# Computed maximum shift of a host atom and outward shift of the neighbours across silicon vacancies

For 19 silicon vacancies, we calculated the maximum shift of a host atom and outward shift of the neighbours with LDA as implemented in VASP.

| crystal | crystal structure | defect | max. shift of a host atom (Å) | mean outward shift of neighbours (Å) |
|---|---|---|---|---|
| Ta5Si3 | I4/mcm | Si vacancy (10-fold site), cell of 31 atoms | 0.06 | -0.018 |
| SiGe | wurtzite | Si vacancy, cell of 35 atoms | 0.30 | -0.218 |
| Si2GeSn | Pmm2 | Si vacancy (next to 2 Si and 2 Sn), +2% biaxial strain in the (001) plane, cell of 31 atoms | 0.49 | -0.261 |
| WSi2 | I4/mmm | Si vacancy, cell of 26 atoms | 0.14 | -0.013 |
| MnCo2Si | Heusler | Si vacancy, cell of 31 atoms | 0.04 | 0.005 |
| Ge2SiN4 | P2_1/m | Si vacancy, cell of 27 atoms | 0.28 | 0.057 |
| Co2NiSi6 | P-3m1 | Si vacancy (next to 4 Co), cell of 35 atoms | 0.10 | -0.031 |
| CoSi2 | fluorite | Si vacancy, cell of 47 atoms | 0.11 | -0.108 |
| Co3NiSi8 | Pm-3m | Si vacancy, cell of 23 atoms | 0.02 | 0.009 |
| YScSi2O7 | C2 | Si vacancy, cell of 32 atoms | 1.37 | -0.221 |
| Si5GeN8 | Pm | Si vacancy (site 3 of 5), cell of 27 atoms | 0.82 | 0.372 |
| HfTi2WSi8 | Pm | Si vacancy (site 3 of 8), cell of 23 atoms | 0.20 | -0.041 |
| SnSiO4 | Cmmm | Si vacancy, cell of 23 atoms | 0.35 | 0.199 |
| SiC | P3m1 | Si vacancy (site 2 of 5), cell of 39 atoms | 0.31 | 0.251 |
| ZrBeSi | Cmcm | Si vacancy, +0.75% biaxial strain in the (10-10) plane, cell of 23 atoms | 0.18 | -0.123 |
| TiVSi4 | P2/c | Si vacancy (next to 5 Si, 2 Ti and 3 V), cell of 23 atoms | 0.24 | -0.058 |
| Si4Ge3Sn | Pmm2 | Si vacancy (site 3 of 4), cell of 31 atoms | 0.44 | -0.294 |
| NbPt2Si3 | Pmc2_1 | Si vacancy (next to 2 Nb, 4 Pt and 2 Si), cell of 23 atoms | 0.17 | 0.007 |
| PdPtSi2 | Pmn2_1 | Si vacancy (site 2 of 2), cell of 31 atoms | 0.11 | -0.004 |

The largest outward shift of the neighbours in the table belongs to the Si vacancy in Si5GeN8, at 0.372 Å, and the smallest outward shift of the neighbours to the Si vacancy in Si4Ge3Sn, at -0.294 Å. In this table, the maximum shift of a host atom and the outward shift of the neighbours show no clear relation.